We calculate formation energy and volume per atom for 13 crystals of space group C2/m with PBEsol, running SIESTA, and list the results below.

```
crystal         formation energy (eV/atom)  volume per atom (Å³)
AlNi                               -0.5863                  12.6
Na2GePbS4                          -0.6833                  21.6
Cd13Fe                              0.0432                  19.2
La4B2O5                            -2.4914                  14.2
GaPb                                0.0573                  24.6
TiMo2SnTe8                         -0.2218                  27.9
Rh3Te4                             -0.3028                  22.0
NbVW2                              -0.0435                  15.5
Zn13Fe                             -0.0521                  13.1
CdHg2C3N6                           0.2256                  13.7
Cd3Pb9Te6Se4S2                     -0.4708                  29.3
CsRbLi4Cl6                         -2.0699                  23.4
Si5C                                0.1552                  16.6
```

The formation energy does not follow the volume per atom in any clear way here. CdHg2C3N6 has the highest formation energy in the table, at 0.2256 eV/atom, and La4B2O5 the lowest, at -2.4914 eV/atom.